### Computed density of states near the Fermi level and formation energy for crystals that contain zinc

Calculated values of the density of states near the Fermi level and formation energy for 12 crystals that contain zinc are summarized below. The calculations used PBE as implemented in GPAW. The mean atomic mass needs no calculation, since it follows from the chemical formula alone.

```
crystal     structure  DOS within 0.2 eV of the Fermi level (states/eV per atom)  formation energy (eV/atom)  mean atomic mass (u)
ScZnAuC2        P-4m2                                                       0.66                       0.839                 66.27
Zn4GaCdOs2       R-3m                                                       0.39                       0.327                103.01
Li3Zn3Cr2        P4mm                                                       0.51                       0.217                 40.12
Zn5Ge             R32                                                       0.22                       0.098                 66.59
ZnAl2          I4/mcm                                                       0.36                       0.068                 39.78
MgZnSi          P-6m2                                                       0.26                       0.019                 39.26
MnZnPI           P3m1                                                       0.24                      -0.064                 69.55
ScZn5          P6/mmm                                                       0.39                      -0.203                 61.98
SrZn2Ga2       P4/nmm                                                       0.35                      -0.348                 71.57
Zn3Pt4Si3        P2/m                                                       0.23                      -0.504                106.07
Zn5Se2S3         Imm2                                                       0.11                      -0.510                 58.10
Ca2ZnBi2         Ibam                                                       0.10                      -0.635                112.70
```

The density of states near the Fermi level and the formation energy broadly rise together: a higher density of states near the Fermi level usually goes with a higher formation energy. Compared with Zn5Ge, ScZn5 has a higher density of states near the Fermi level (0.39 states/eV per atom versus 0.22 states/eV per atom) but a formation energy that is lower (-0.203 eV/atom versus 0.098 eV/atom), contrary to the general tendency. The highest density of states near the Fermi level in the table belongs to ScZnAuC2 (0.66 states/eV per atom), and the lowest to Ca2ZnBi2 (0.10 states/eV per atom).